### Crystals that contain oxygen: Poisson's ratio, Debye temperature and effective electron mass

For 8 crystals that contain oxygen, the Poisson's ratio, Debye temperature and effective electron mass were calculated with r2SCAN in VASP 6.6.1 and are given below.

```
crystal         structure  Poisson's ratio  elastic Debye temperature (K)  electron mass (mₑ)
BaSnO3   cubic perovskite             0.23                          516.8                 0.2
GeO2               P3_221             0.25                          342.6                 0.4
BiO2                 C2/c             0.26                          303.8                 0.7
AlCuO2               R-3m             0.30                          646.3                 0.7
LaLuO3               P3m1             0.38                          281.2                 1.2
CsClO3                R3m             0.27                          204.9                 1.4
ZrO2               P2_1/c             0.29                          582.6                 1.5
ScNbO4               P2/c             0.33                          559.6                 1.7
```

A larger effective electron mass mostly goes with a higher Poisson's ratio. CsClO3 has a larger effective electron mass than AlCuO2, 1.4 mₑ against 0.7 mₑ, but a lower Poisson's ratio, 0.27 against 0.30. This runs against the trend. The largest effective electron mass belongs to ScNbO4 and the smallest effective electron mass to BaSnO3.